# Calculated maximum atomic spin moment and gap between filled and empty levels for point defects in crystals that contain nitrogen

For this table we calculated the maximum atomic spin moment and gap between filled and empty levels of 9 point defects in crystals that contain nitrogen, using DD-RSH-CAM as implemented in the unnamed code. Structure relaxation was done in an earlier step, using r2SCAN.

```
crystal   crystal structure                      defect  max. spin moment of an atom (μB)  gap between filled and empty levels (eV)
ZnAlNO               Pmc2_1  As-doped, cell of 32 atoms                             0.346                                       1.8
ZnSiN2               Pna2_1  In-doped, cell of 32 atoms                             0.379                                       0.9
Zn2GaNO2             Cmc2_1  Pb-doped, cell of 36 atoms                             0.232                                       0.7
Ge3N4                P6_3/m  Li-doped, cell of 42 atoms                             0.678                                       2.3
SrN6                   Fddd   S-doped, cell of 42 atoms                             0.230                                       5.0
GaN                wurtzite  Pt-doped, cell of 36 atoms                             1.324                                       2.7
BeSiN2               Pna2_1  In-doped, cell of 32 atoms                             0.448                                       1.4
AgBC4N4               P-43m  Zn-doped, cell of 40 atoms                             0.736                                       2.6
MgCN2              P6_3/mmc  Sb-doped, cell of 72 atoms                             0.314                                       2.7
```

The largest gap between filled and empty levels in this set belongs to S-doped SrN6 (5.0 eV). The smallest belongs to Pb-doped Zn2GaNO2 (0.7 eV). For these crystals, gap between filled and empty levels and maximum atomic spin moment vary largely independently of each other. Of the crystals in the table, 3 contain zinc. Their mean gap between filled and empty levels is 1.1 eV, while the rest average 2.8 eV.